Below are 12 point defects in crystals that contain cadmium. We calculated their defect formation energy and maximum gap near the Fermi level with PBE, using GPAW 26.7.0.

```
crystal      crystal structure                                                                      defect  defect formation energy (eV)  max. gap near the Fermi level (eV)
Mg3Zn2CdO6                  Cm                           Cd-on-Zn antisite (site 1 of 2), cell of 36 atoms                           0.9                               1.310
CdAg2O4               I4_1/amd                                                Ag vacancy, cell of 27 atoms                           3.8                               0.330
CdSnF6                     R-3                                         Sn-on-Cd antisite, cell of 32 atoms                          −0.1                               2.353
MgCd4Te4S                   Cm                                  Cd vacancy (site 4 of 4), cell of 29 atoms                           2.8                               0.860
MgCd4Se5                   R3m                           Mg-on-Cd antisite (site 3 of 4), cell of 30 atoms                          −1.2                               0.854
MgCdSn2O6                   Cm                                   O vacancy (site 2 of 6), cell of 29 atoms                           3.2                               1.596
MgZn4CdO6                   Cm                                  Zn vacancy (site 2 of 4), cell of 23 atoms                           5.5                               0.908
Zn2Cd4Se3S3               P3m1                                           Se interstitial, cell of 37 atoms                           1.4                               0.324
HgCdTe2                    R3m                 Hg-on-Te antisite (next to 3 Cd and 1 Hg), cell of 28 atoms                           1.9                               0.281
CdS                      I-4m2  Li interstitial, −0.5% biaxial strain in the (001) plane, cell of 33 atoms                          −0.5                               0.987
Cd2TeSe                   P3m1                                                Te vacancy, cell of 35 atoms                           2.2                               0.627
ZnCdTe2                    R3m                 Cd-on-Te antisite (next to 1 Cd and 3 Zn), cell of 28 atoms                           3.1                               0.888
```

In this table, defect formation energy and maximum gap near the Fermi level show no clear relation. The maximum gap near the Fermi level is largest for the Sn-on-Cd antisite in CdSnF6 (2.353 eV) and smallest for the Hg-on-Te antisite in HgCdTe2 (0.281 eV).

Each defect is neutral. Its energy counts atoms that are exchanged with the pure elements.